### Calculated volume per atom, band gap and elastic constant C12 of crystals that contain tellurium

The table covers 9 crystals that contain tellurium. Each row gives the volume per atom, band gap and elastic constant C12 as calculated with optB88-vdW in CP2K 2026.2.

| crystal | volume per atom (Å³) | band gap (eV) | C12 (GPa) |
|---|---|---|---|
| CsLaTe2 (R-3m) | 43.6 | 1.5 | 14 |
| KLaTe2 (R-3m) | 38.9 | 1.4 | 15 |
| ZnPbTe2 (P3m1) | 38.2 | 0.4 | 19 |
| As2Te2Se (R-3m) | 28.1 | 0.4 | 21 |
| Sc2Te2Se (R-3m) | 28.1 | 0.3 | 21 |
| WMo3Te8 (P-6m2) | 27.3 | 0.8 | 33 |
| LiTaTe2 (P6_3/mmc) | 23.2 | 0.6 | 34 |
| SnPbTeS (P4/mmm) | 31.5 | 0.0 | 42 |
| PdTe (NiAs type) | 22.9 | 0.0 | 89 |

The extremes of the elastic constant C12 are PdTe at 89 GPa and CsLaTe2 at 14 GPa. There is a tendency for the volume per atom to be smaller where the elastic constant C12 is higher. Compare SnPbTeS with WMo3Te8: at 42 GPa against 33 GPa, the elastic constant C12 of SnPbTeS is higher, while its volume per atom of 31.5 Å³ is larger than the 27.3 Å³ of WMo3Te8.